This memo covers 17 crystals that contain rubidium. For each one the table gives the formation energy, volume per atom and band gap, calculated with LDA in CP2K.

| crystal | structure | formation energy (eV/atom) | volume per atom (Å³) | band gap (eV) |
|---|---|---|---|---|
| RbC8 | P6/mmm | -0.0449 | 13.00 | 0.0 |
| CsRbLa2Si8 | C2 | -0.1653 | 23.11 | 0.0 |
| RbLaSi4 | C222_1 | -0.1905 | 22.69 | 0.0 |
| RbBi2 | cubic Laves | -0.3277 | 35.29 | 0.0 |
| Rb4TiSe4 | P-43m | -1.1922 | 33.40 | 2.1 |
| Rb2SnI6 | Fm-3m | -1.2331 | 39.98 | 0.0 |
| CsRbSnI6 | F-43m | -1.2720 | 40.33 | 0.0 |
| CsRbSnI6 | P4_2/mmc | -1.2721 | 40.28 | 0.0 |
| CsRbSnI6 | P4/nmm | -1.2723 | 40.28 | 0.0 |
| Rb2AgBiBr6 | P4/mmm | -1.2954 | 34.33 | 0.0 |
| CsRbAgBiBr6 | P4mm | -1.3310 | 34.48 | 0.0 |
| RbKPb2O3 | R-3m | -1.3522 | 22.09 | 1.3 |
| RbKGe2O3 | R-3m | -1.6454 | 18.54 | 1.1 |
| Rb2SnCl6 | Fm-3m | -1.7134 | 26.03 | 2.0 |
| RbKAl2Cl8 | Cmmm | -1.8664 | 24.65 | 3.7 |
| Rb2ScTlCl6 | Fm-3m | -2.0470 | 30.48 | 3.0 |
| Rb2HgF4 | I4/mmm | -2.3183 | 19.44 | 1.6 |

The data show an inverse link between band gap and formation energy, although some crystals may not follow it. Not every crystal fits. Compared with CsRbAgBiBr6, Rb4TiSe4 has a larger band gap (2.1 eV versus 0.0 eV) but a higher formation energy (-1.1922 eV/atom versus -1.3310 eV/atom). I find the highest formation energy for RbC8, -0.0449 eV/atom, and the lowest formation energy for Rb2HgF4, -2.3183 eV/atom.

With LDA, calculated band gaps usually come out below the measured ones. Calculations of this kind cannot tell me whether every crystal here can be made, and some are known only on paper.